Change in volume per atom, density of states near the Fermi level and substitution energy for point defects in crystals that contain carbon

We calculated the change in volume per atom, density of states near the Fermi level and substitution energy of 7 point defects in crystals that contain carbon with r2SCAN, using the unnamed code, and the results are listed below.

| crystal | crystal structure | defect | change in volume (%) | DOS within 0.4 eV of the Fermi level (states/eV per atom) | substitution energy (eV) |
|---|---|---|---|---|---|
| TaSiC2 | P3m1 | Ga-doped, cell of 48 atoms | 0.718 | 0.2 | 1.397 |
| NbSiC2 | P3m1 | Mo-doped, cell of 32 atoms | −0.864 | 0.3 | 0.878 |
| Hf4CN2 | I-4m2 | Zr-doped, cell of 35 atoms | 0.267 | 0.5 | −0.171 |
| WMoSi2C4 | P3m1 | Ga-doped, cell of 32 atoms | 1.043 | 0.4 | 1.564 |
| Si3GeC2 | Cmc2_1 | P-doped, cell of 24 atoms | −1.527 | 0.2 | −0.476 |
| Mo2C | P-31m | N-doped, cell of 27 atoms | −0.255 | 0.6 | −0.600 |
| Ti3SiC2 | P6_3/mmc | Al-doped, cell of 48 atoms | 0.606 | 0.3 | 0.292 |

The substitution energy ranges from −0.600 eV for N-doped Mo2C up to 1.564 eV for Ga-doped WMoSi2C4. On the whole, a higher substitution energy goes with a larger change in volume per atom in this table. Expect some exceptions. Compare Mo-doped NbSiC2 with Zr-doped Hf4CN2: Mo-doped NbSiC2 has a higher substitution energy (0.878 eV versus −0.171 eV), and still its change in volume per atom of −0.864 % is smaller than the 0.267 % of Zr-doped Hf4CN2. All defects here are neutral. Their energies refer to atoms exchanged with the pure elements.